Table: mean nearest-neighbour distance, formation energy and density for crystals of space group P-3m1

Runs with SevenNet-l3i5+D3(BJ) in SevenNet 0.13.0 give the mean nearest-neighbour distance, formation energy and density of 11 crystals of space group P-3m1 shown below. The mean atomic mass is not a calculated result. It follows from the formula.

| crystal | mean nearest-neighbour distance (Å) | formation energy (eV/atom) | density (g/cm³) | mean atomic mass (u) |
|---|---|---|---|---|
| LuScF6 | 2.145 | -4.06 | 5.36 | 41.7 |
| Lu2O3 | 2.205 | -3.72 | 10.63 | 79.6 |
| Y2O3 | 2.278 | -3.59 | 5.50 | 45.2 |
| Zr2TiO6 | 2.128 | -3.16 | 5.70 | 36.3 |
| CsRbSnF6 | 2.240 | -2.86 | 4.48 | 50.1 |
| Mg2SiO4 | 1.776 | -2.84 | 3.18 | 20.1 |
| Ba3HfSn2O9 | 2.253 | -2.72 | 7.44 | 64.8 |
| Mg3ZnO4 | 2.012 | -2.42 | 3.75 | 25.3 |
| Mg2SnO4 | 1.990 | -2.16 | 4.53 | 33.0 |
| HfSeS | 2.581 | -1.52 | 6.98 | 96.5 |
| Rb2PtC2 | 2.163 | -0.06 | 4.96 | 78.0 |

In this set, densities do not follow formation energies in any clear way. Of all entries, Rb2PtC2 has the highest formation energy, -0.06 eV/atom, and LuScF6 the lowest, -4.06 eV/atom.